**Films that contain gallium and their surface energy, mean nearest-neighbour distance, ionisation energy and electron affinity**

Calculations with Quantum ESPRESSO 7.5 at the PBE level furnish the surface energy, mean nearest-neighbour distance, ionisation energy and electron affinity of the 10 films that contain gallium collected in the following table.

```
crystal,crystal structure,film,surface energy (J/m²),mean nearest-neighbour distance (Å),ionisation energy (eV),electron affinity (eV)
TaGaO4(010),Pmc2_1,10.0 Å,0.31,1.95,7.58,4.647
GaInO3(0001),R-3,19.1 Å,1.00,2.01,6.12,4.570
Ga2AsP(11-20),P3m1,5.9 Å,0.59,2.39,5.44,4.480
AlGaIn2N4(010),Cm,6.7 Å,1.40,1.94,5.46,4.452
Al2GaInN4(11-20),P3m1,6.5 Å,1.50,1.88,5.50,4.167
ScGaO3(001),C2/m,11.7 Å,1.38,1.89,6.57,4.075
GaAlN2(11-20),P3m1,4.8 Å,1.99,1.85,5.45,3.907
GaInAsN(11-20),P3m1,3.7 Å,-0.13,2.10,5.12,3.824
Ga2BiSb(11-20),R3m,4.5 Å,0.30,2.68,4.59,3.824
ScAlGaN3(11-20),P3m1,9.2 Å,2.04,1.93,4.38,3.260
```

At 2.04 J/m², the surface energy of ScAlGaN3(11-20) is the highest in the table, whereas that of GaInAsN(11-20), at -0.13 J/m², is the lowest. The surface energy and the mean nearest-neighbour distance broadly move in opposite directions: where the one is higher, the other is usually smaller.

Compare ScAlGaN3(11-20) with Al2GaInN4(11-20). With 2.04 J/m² against 1.50 J/m², ScAlGaN3(11-20) has a higher surface energy, yet its mean nearest-neighbour distance of 1.93 Å is larger than the 1.88 Å of Al2GaInN4(11-20). For the other crystals the mean surface energy is 0.57 J/m², while for the 4 that contain aluminium it is 1.73 J/m².